**Table of surface energy and mean nearest-neighbour distance for films with (10-10) faces**

For 12 films with (10-10) faces, we calculated the surface energy and mean nearest-neighbour distance with PET-OMat-S, running UPET. Here is what came out.

```
crystal         crystal structure    film  surface energy (J/m²)  mean nearest-neighbour distance (Å)
Al2Cu(10-10)            CdI2 type   7.5 Å                   0.99                                2.497
VMoN2(10-10)             P6_3/mmc   7.3 Å                   2.30                                2.041
ScAlN2(10-10)                R-3m   3.5 Å                   2.01                                1.948
CdS(10-10)               wurtzite  10.9 Å                   0.32                                2.511
InP(10-10)               wurtzite   7.3 Å                   0.50                                2.526
Au(10-10)                     hcp  10.1 Å                   0.65                                2.844
Al2Ru(10-10)            CdI2 type   4.9 Å                   1.48                                2.480
KBiS2(10-10)                 R-3m   3.6 Å                   0.39                                2.716
TaNb2C3(10-10)              P-3m1  10.9 Å                   2.90                                2.136
HfN(10-10)              NiAs type  10.8 Å                   1.54                                2.230
RuMoP(10-10)                P-62m  15.7 Å                   2.49                                2.352
ZnS(10-10)                 P6_3mc   7.8 Å                   0.73                                2.238
```

The surface energy is highest for TaNb2C3(10-10) and lowest for CdS(10-10), with values of 2.90 J/m² and 0.32 J/m². As a rough rule here, the larger the mean nearest-neighbour distance, the lower the surface energy. Au(10-10) and CdS(10-10) go against this. The mean nearest-neighbour distance of Au(10-10) is larger (2.844 Å versus 2.511 Å), but its surface energy, 0.65 J/m², is higher than the 0.32 J/m² of CdS(10-10). The 3 crystals that contain sulfur have a mean surface energy of 0.48 J/m², compared with 1.65 J/m² for the rest.